Calculated electron affinity, minimum direct gap and ionisation energy of films with (11-20) faces

For 7 films with (11-20) faces, we collect here the electron affinity, minimum direct gap and ionisation energy as calculated with revPBE using GPAW. All calculations start from structures that had already been relaxed with r2SCAN.

```
crystal          crystal structure    film  electron affinity (eV)  minimum direct gap (eV)  ionisation energy (eV)
CaCN2(11-20)                  R-3m   7.4 Å                    1.41                     3.25                     4.4
MgCdSeS(11-20)                P3m1  12.5 Å                    3.78                     2.01                     5.8
KYS2(11-20)                   R-3m   6.1 Å                    2.29                     1.87                     4.2
GaAlAs2(11-20)                 R3m   8.0 Å                    3.95                     1.59                     5.1
GeSnTeSe(11-20)                R3m   8.4 Å                    3.70                     1.05                     4.6
MgCdS2(11-20)                 R-3m  15.2 Å                    4.03                     0.99                     5.0
CaGaGeH(11-20)                P3m1  10.4 Å                    3.48                     0.75                     4.0
```

The electron affinity spans from 1.41 eV for CaCN2(11-20) up to 4.03 eV for MgCdS2(11-20). There is a general trend for the ionisation energy to be higher where the electron affinity is larger. Not every crystal follows this pattern. Compare MgCdS2(11-20) and MgCdSeS(11-20), whose electron affinity values are 4.03 eV and 3.78 eV, respectively. Although the electron affinity of MgCdS2(11-20) is larger, its ionisation energy (5.0 eV) is lower than that of MgCdSeS(11-20) (5.8 eV).